### Band gap and mean nearest-neighbour distance across films with (10-10) faces that contain chlorine

What the table holds is the band gap and mean nearest-neighbour distance of 7 films with (10-10) faces that contain chlorine, and every value comes from a PBEsol calculation run in GPAW 26.7.0.

| crystal | crystal structure | film | band gap (eV) | mean nearest-neighbour distance (Å) |
|---|---|---|---|---|
| Ni3Te4Cl2(10-10) | – | 10 Å, Cl at the surface | 0.0 | 2.452 |
| CuCl(10-10) | wurtzite | 12.9 Å | 1.1 | 2.261 |
| Ge3Sn3Cl2(10-10) | – | 11 Å, H-capped, Cl at the surface | 0.0 | 2.413 |
| Rb2LiRhCl6(10-10) | P-3m1 | 6.0 Å | 1.7 | 2.538 |
| CsICl2(10-10) | R-3m | 7.2 Å | 2.1 | 2.774 |
| CsRbCl2(10-10) | P-3m1 | 12.0 Å | 4.5 | 3.230 |
| KTlCl2(10-10) | P-3m1 | 11.2 Å | 3.6 | 3.023 |

Broadly, crystals with a larger mean nearest-neighbour distance also have a larger band gap, though not every pair follows this. One exception is Ni3Te4Cl2(10-10) against CuCl(10-10): Ni3Te4Cl2(10-10) has the larger mean nearest-neighbour distance (2.452 Å against 2.261 Å), yet its band gap is smaller, 0.0 eV against 1.1 eV.